**Data on work function and density of states near the Fermi level for films that contain molybdenum**

For 11 films that contain molybdenum, the work function and density of states near the Fermi level were calculated with optB88-vdW using CP2K 2026.2 and are given below. These calculations start from structures relaxed with PBEsol.

```
crystal         crystal structure                     film  work function (eV)  DOS within 0.2 eV of the Fermi level (states/eV per atom)
W3Mo2(010)                   Fmmm                    6.7 Å                 5.0                                                        0.9
TiAl4Mo(001)                 C2/m                   18.1 Å                 4.4                                                        0.5
TiMoN(100)                  I-4m2                    4.2 Å                 3.8                                                        0.8
BaMo3Te3(0001)                  –  11 Å, Ba at the surface                 3.5                                                        0.6
RuMoN2(11-20)            P6_3/mmc                    4.3 Å                 4.7                                                        0.8
W2MoSi6(110)               I4/mmm                    4.5 Å                 4.6                                                        0.7
W3Mo4(110)                   C2/m                    4.3 Å                 4.6                                                        1.1
Ta2W3Mo(010)                 Cmm2                    6.8 Å                 5.0                                                        0.9
MoSiGe(110)                  I4mm                    4.6 Å                 4.5                                                        0.7
Pt2Mo(001)                   Immm                    4.1 Å                 5.9                                                        1.9
WMoSi4(100)                  C2/m                    7.8 Å                 4.6                                                        0.5
```

Among these crystals, the work function of Pt2Mo(001) is largest, at 5.9 eV. That of BaMo3Te3(0001) is smallest, at 3.5 eV. In most cases, the work function is larger where the density of states near the Fermi level is higher. TiMoN(100) departs from this trend: its density of states near the Fermi level of 0.8 states/eV per atom exceeds the 0.5 states/eV per atom of WMoSi4(100), yet its work function of 3.8 eV is smaller than the 4.6 eV of WMoSi4(100).